We consider 10 crystals that contain phosphorus. Their volume per atom and net spin moment per atom, given in the table, are results of PBE calculations carried out in VASP. The mean atomic mass is given for reference. It is determined by the formula rather than by the calculations.

```
crystal      structure  volume per atom (Å³)  net moment per atom (μB)  mean atomic mass (u)
Ca3Mn2Zn2P4       C2/m                  19.9                      0.00                  44.1
YCoP          P6_3/mmc                  16.9                      0.07                  59.6
FeNiW4P6          C2/m                  14.1                      0.00                  86.3
Mn3IrP           P-4m2                  16.0                      0.00                  77.6
NiGe3P3           P2_1                  17.7                      0.00                  52.8
Mn3Co3As2P         P-6                  12.4                      1.04                  58.0
VRuP6              P-1                  15.8                      0.20                  42.2
Co5B2P          I4/mcm                   9.1                      0.27                  43.4
Mn5NiP4         Cmc2_1                  11.8                      0.78                  45.7
Hf4FeP          P4/mcc                  18.2                      0.00                 133.5
```

The 4 crystals that contain manganese have a mean net spin moment per atom of 0.46 μB, the others one of 0.09 μB. On the whole, crystals with a larger net spin moment per atom have a smaller volume per atom. The tendency does not hold in every case. Compare YCoP and FeNiW4P6: the former has the larger net spin moment per atom (0.07 μB against 0.00 μB), but its volume per atom is larger (16.9 Å³ against 14.1 Å³).